Calculated lattice parameter b, density, Young's modulus and lattice parameter a for crystals of space group Pm that contain arsenic

This table records the calculated lattice parameter b, density, Young's modulus and lattice parameter a for 9 crystals of space group Pm that contain arsenic. All calculations were done with PET-MAD-S 1.6+D3(BJ) in UPET 0.3.1.

```
crystal        b (Å)  density (g/cm³)  Young's modulus (GPa)  a (Å)
Ga4AsP3         3.86              4.5                 119.53  6.373
In10SbAsP8      4.20              5.0                  72.45  7.289
Al2GaIn2As5     4.10              4.9                  84.47  7.134
Al4AsP3         3.89              2.7                 116.72  6.383
Al6SbAsP4       3.94              3.0                 104.31  6.874
Al3Ga2In5As10   4.14              5.1                  81.71  7.180
In4AsP3         4.18              5.0                  74.88  6.878
Al10SbAsP8      3.90              2.8                 109.89  6.787
In3SbAsP        4.34              5.5                  64.30  7.543
```

Ga4AsP3 gave the highest Young's modulus of all the crystals listed (119.53 GPa), and In3SbAsP gave the lowest Young's modulus (64.30 GPa). Ranking the crystals by lattice parameter b and by Young's modulus gave opposite sequences, with no exceptions.

We compared the 5 crystals that contain indium with the rest: their mean Young's modulus was 75.56 GPa, compared with 112.61 GPa for the others. For Al4AsP3 116.72 GPa, Ga4AsP3 119.53 GPa, In4AsP3 74.88 GPa, which differed only in one element taken from further down the same group, the Young's modulus did not rise or fall consistently.